Calculations with PET-MAD-S 1.6, performed in UPET, provide the shear modulus and bulk modulus of the 7 crystals that contain mercury gathered in the following table. The mean atomic mass simply reflects the formula of each crystal and is not a calculated result.

| crystal | structure | shear modulus (GPa) | mean atomic mass (u) | bulk modulus (GPa) |
|---|---|---|---|---|
| Zn2Cd3HgTe6 | P3m1 | 13 | 120 | 40.40 |
| ZnHg4S5 | R3m | 15 | 103 | 57.06 |
| ZnCd2HgSe4 | Pc | 17 | 101 | 50.06 |
| ZnHgSeS | P3m1 | 20 | 94 | 57.10 |
| HgSnTeSe | P4/mmm | 22 | 131 | 50.65 |
| ZnHg2N2 | I4/mmm | 22 | 99 | 90.88 |
| ZnCu2Hg | Pmmm | 30 | 98 | 105.41 |

In most cases, a crystal with a higher shear modulus than another also has a higher bulk modulus. An example of an exception is provided by HgSnTeSe and ZnHgSeS. The shear modulus is higher for HgSnTeSe (22 GPa) than for ZnHgSeS (20 GPa), but the bulk modulus is lower for HgSnTeSe, at 50.65 GPa against 57.10 GPa. For the 3 entries that contain selenium, the mean bulk modulus comes to 52.60 GPa. The other entries average 73.44 GPa. The bulk modulus ranges from 40.40 GPa for Zn2Cd3HgTe6 to 105.41 GPa for ZnCu2Hg.